For 11 point defects in crystals that contain copper, the defect formation energy and density of states near the Fermi level were calculated with PBEsol in the unnamed plane-wave code. The results are listed in the table below.

| crystal | crystal structure | defect | defect formation energy (eV) | DOS within 0.4 eV of the Fermi level (states/eV per atom) |
|---|---|---|---|---|
| Cu3AsS4 | P-43m | As-on-S antisite, cell of 32 atoms | 1.05 | 0.417 |
| Cu2AuPd6Sn3 | Pmmm | Cu vacancy, cell of 23 atoms | 0.48 | 0.394 |
| AlCuAg | Imm2 | Al-on-Cu antisite, cell of 27 atoms | 0.40 | 0.230 |
| Cu6SnO8 | Fm-3m | Cu vacancy, cell of 29 atoms | 1.41 | 0.428 |
| LaCu7O12 | Im-3 | La-on-Cu antisite (6-fold site), cell of 40 atoms | -4.27 | 0.354 |
| CuAuSb | Pmm2 | Sb interstitial, cell of 25 atoms | 2.57 | 0.351 |
| ZnCuS2 | P-4m2 | Zn-on-Cu antisite, cell of 32 atoms | -1.18 | 0.506 |
| ZrTaCu | I4mm | Ta-on-Zr antisite, cell of 27 atoms | 0.31 | 0.892 |
| BaCuAs | P6_3/mmc | F interstitial, cell of 25 atoms | -3.66 | 0.214 |
| Zn2NiCu | Pmmm | Cu-on-Ni antisite, cell of 32 atoms | 0.35 | 0.367 |
| Cu2Ag10Sn3Sb | Pm | Ag vacancy (site 6 of 10), cell of 31 atoms | 0.44 | 0.283 |

No crystal in the table exceeds the defect formation energy of the Sb interstitial in CuAuSb, which is 2.57 eV, and none falls below that of the La-on-Cu antisite in LaCu7O12, which is -4.27 eV. The table shows no clear relation between density of states near the Fermi level and defect formation energy. With densities of states near the Fermi level of 0.354 states/eV per atom and 0.351 states/eV per atom, the La-on-Cu antisite in LaCu7O12 and the Sb interstitial in CuAuSb are almost equal in density of states near the Fermi level. Their defect formation energies, -4.27 eV and 2.57 eV, are not.